## A comparison of point defects in crystals that contain tellurium by maximum atomic spin moment and substitution energy

In the table I have put together the maximum atomic spin moment and substitution energy of 7 point defects in crystals that contain tellurium. I calculated every value myself in VASP at the r2SCAN+rVV10 level.

```
crystal     crystal structure                      defect  max. spin moment of an atom (μB)  substitution energy (eV)
WMo2Te4Se2               P3m1   P-doped, cell of 63 atoms                             0.178                     0.502
GeBi2Te4                 R-3m  Ti-doped, cell of 28 atoms                             0.947                    -0.895
Ge2Sb2Te5               P-3m1  Ti-doped, cell of 36 atoms                             1.247                    -0.893
Mo2Te2SeS                P3m1  Fe-doped, cell of 24 atoms                             2.560                     1.780
NiTeSe                   P3m1  Fe-doped, cell of 27 atoms                             2.654                     0.589
WMoTe4                  P-6m2  Fe-doped, cell of 24 atoms                             2.717                     1.780
MoTe2                P6_3/mmc  Mn-doped, cell of 24 atoms                             3.141                     0.991
```

I split the table into the 4 crystals that contain molybdenum and the rest. The first group has a mean substitution energy of 1.263 eV, the second one of -0.400 eV. In general I found that a higher substitution energy goes together with a larger maximum atomic spin moment, but not in every case. An example that breaks the pattern is Fe-doped Mo2Te2SeS compared with Mn-doped MoTe2. Its substitution energy (1.780 eV) is higher than that of Mn-doped MoTe2 (0.991 eV), and still its maximum atomic spin moment (2.560 μB) is smaller than the 3.141 μB of Mn-doped MoTe2.

I treated the defects as neutral, and the defect energies are given for exchange of atoms with the pure elements.